## Calculated elastic constant C11, maximum zone-centre phonon frequency without LO shift, elastic constant C33 and formation energy of crystals that contain magnesium

For 9 crystals that contain magnesium, the elastic constant C11, maximum zone-centre phonon frequency without LO shift, elastic constant C33 and formation energy were calculated with PBEsol, using VASP, and are listed below.

| crystal | structure | C11 (GPa) | max. phonon at Γ, no LO shift (cm⁻¹) | C33 (GPa) | formation energy (eV/atom) |
|---|---|---|---|---|---|
| MgSn2Br6 | P-31m | 44 | 201 | 44 | -1.09 |
| MgTiNi2Bi2 | R3m | 168 | 257 | 164 | -0.31 |
| MgZn2AsP | P3m1 | 145 | 263 | 134 | -0.34 |
| MgHgSn2As4 | I-4 | 72 | 285 | 71 | -0.13 |
| Na2Mg2SbP | P4mm | 75 | 317 | 62 | -0.53 |
| MgZn2BeS4 | R3m | 121 | 597 | 149 | -0.98 |
| Mg2Pt3O8 | R-3m | 251 | 616 | 223 | -1.29 |
| Mg6HgO7 | I4/mmm | 296 | 668 | 190 | -2.36 |
| MgHfB2O6 | R-3 | 321 | 1226 | 194 | -2.94 |

As a tendency, the crystals with the higher maximum zone-centre phonon frequencies without LO shift also have the higher elastic constants C11. Compared with MgTiNi2Bi2, Na2Mg2SbP has a higher maximum zone-centre phonon frequency without LO shift (317 cm⁻¹ against 257 cm⁻¹) but an elastic constant C11 that is lower (75 GPa against 168 GPa). This pair runs against the tendency. The mean maximum zone-centre phonon frequency without LO shift is 837 cm⁻¹ among the 3 crystals that contain oxygen and 320 cm⁻¹ among the others. MgHfB2O6 shows the highest maximum zone-centre phonon frequency without LO shift in the table, 1226 cm⁻¹. The lowest maximum zone-centre phonon frequency without LO shift, 201 cm⁻¹, belongs to MgSn2Br6.